The table below lists the density, volume per atom and band gap of 10 crystals that contain calcium. I calculated all values with PBE+D3(BJ) in GPAW 26.7.0.

```
crystal	structure	density (g/cm³)	volume per atom (Å³)	band gap (eV)
Ca2P	R-3m	1.871	32.884	0.000
Ca2SeS	P-6m2	2.705	29.341	2.575
CaHg2Sb2	I4/mmm	8.018	28.364	0.000
Ca2CdSnCl8	P4mm	3.023	27.230	1.897
CaCdCl4	C2/m	3.131	26.009	3.790
CaMgCd2Cl8	P2_1/m	3.205	24.733	3.826
CaMgPBr	R3m	3.062	23.760	1.887
CaS	rock salt	2.671	22.426	2.318
Ca3PbO	Pm-3m	5.137	22.203	0.000
Ca2ZnN2	I4/mmm	3.657	15.762	0.696
```

In this table I see no clear relation between the band gap and the density. Averaged over the 3 crystals that contain cadmium, the band gap is 3.171 eV, compared with 1.068 eV for the remaining crystals.